We calculated the minimum direct gap and effective electron mass of 10 crystals that contain potassium with LAK, using VASP, and collected the results in the table below. All calculations used structures previously relaxed with PBE. Unlike the other columns, the mean atomic mass was derived from the formula rather than calculated.

```
crystal    structure  minimum direct gap (eV)  mean atomic mass (u)  electron mass (mₑ)
KHgBr3           R3c                    0.805                 95.88                0.33
KAuBr2         P-3m1                    1.573                 98.97                0.33
K2CdSiSe4        I-4                    2.677                 66.82                0.30
KLiTa2O6        Pmm2                    2.971                 50.39                0.52
KAgBr2         P-3m1                    3.041                 76.69                0.33
KLaTi2O6        Amm2                    3.145                 36.97                1.03
KInBr2         P-3m1                    3.158                 78.43                0.42
KTi2BiO6        Amm2                    3.547                 43.98                2.69
KScTi2O6        Amm2                    3.757                 27.58                4.05
KNaZn2F6       Fm-3m                    4.222                 30.68                0.47
```

The largest effective electron mass in the table was found for KScTi2O6, at 4.05 mₑ, and the smallest for K2CdSiSe4, at 0.30 mₑ. Across the table, the mean atomic mass mostly decreased where the effective electron mass increased. The tendency did not hold for KHgBr3 compared with K2CdSiSe4: with a larger effective electron mass (0.33 mₑ against 0.30 mₑ), KHgBr3 had a higher mean atomic mass, 95.88 u against 66.82 u. Grouping the crystals showed a mean effective electron mass of 2.59 mₑ for the 3 that contain titanium, against 0.39 mₑ for all others.